Table of minimum direct gap and lattice parameter a for crystals of space group R-3m that contain tellurium

Here are minimum direct gap and lattice parameter a for 11 crystals of space group R-3m that contain tellurium. The calculations used HSE06+D3 and were carried out in VASP 6.6.1.

<table>
<tr><th>crystal</th><th>minimum direct gap (eV)</th><th>a (Å)</th></tr>
<tr><td>P2Te2S</td><td>1.1</td><td>3.720</td></tr>
<tr><td>P2Te2Se</td><td>0.8</td><td>3.776</td></tr>
<tr><td>As2Te2S</td><td>1.1</td><td>3.871</td></tr>
<tr><td>Sc2Te2S</td><td>1.6</td><td>3.917</td></tr>
<tr><td>As2Te2Se</td><td>0.9</td><td>3.923</td></tr>
<tr><td>GaTe</td><td>1.3</td><td>4.089</td></tr>
<tr><td>Sb2TeSe2</td><td>0.9</td><td>4.090</td></tr>
<tr><td>Bi2Te2S</td><td>0.7</td><td>4.239</td></tr>
<tr><td>Sb2Te3</td><td>0.4</td><td>4.262</td></tr>
<tr><td>Bi2Te2Se</td><td>0.6</td><td>4.290</td></tr>
<tr><td>La2Te2S</td><td>1.9</td><td>4.469</td></tr>
</table>

Knowing the lattice parameter a of a crystal here says little about its minimum direct gap. Sc2Te2S and As2Te2Se have nearly the same lattice parameter a, 3.917 Å and 3.923 Å. Their minimum direct gaps differ clearly, at 1.6 eV and 0.9 eV. The lattice parameter a ranges from 3.720 Å for P2Te2S to 4.469 Å for La2Te2S.